Calculated with HISS in the unnamed plane-wave code, the gap between filled and empty levels and maximum atomic spin moment of 7 point defects in crystals that contain barium are summarized in the following table. Each structure had been relaxed with r2SCAN before the present calculations.

\begin{tabular}{lrrrr}
\hline
crystal & crystal structure & defect & gap between filled and empty levels (eV) & max. spin moment of an atom (μB) \\
\hline
BaGeB2O6 & R-3 & Ga-doped, cell of 70 atoms & 0.3 & 0.1 \\
Ba4Zr3O10 & I4/mmm & Na-doped, cell of 34 atoms & 0.0 & 0.2 \\
Ba3ZnN2O & P4/mmm & Ge-doped, cell of 28 atoms & 0.0 & 0.2 \\
BaY2O4 & spinel & Ba vacancy, cell of 27 atoms & 1.7 & 0.5 \\
Ba2ZrO4 & I4/mmm & V-doped, cell of 35 atoms & 4.5 & 0.9 \\
Ba3MgTaNbO9 & P3m1 & Nb interstitial, cell of 31 atoms & 1.5 & 1.4 \\
Ba2LaRuO6 & R-3 & N-doped, cell of 30 atoms & 2.5 & 2.0 \\
\hline
\end{tabular}

Crystals with a larger gap between filled and empty levels tend to have a larger maximum atomic spin moment as well. One departure from this trend involves Ga-doped BaGeB2O6 and Na-doped Ba4Zr3O10: although the gap between filled and empty levels of Ga-doped BaGeB2O6 is larger (0.3 eV versus 0.0 eV), its maximum atomic spin moment, 0.1 μB, is smaller than that of Na-doped Ba4Zr3O10, 0.2 μB.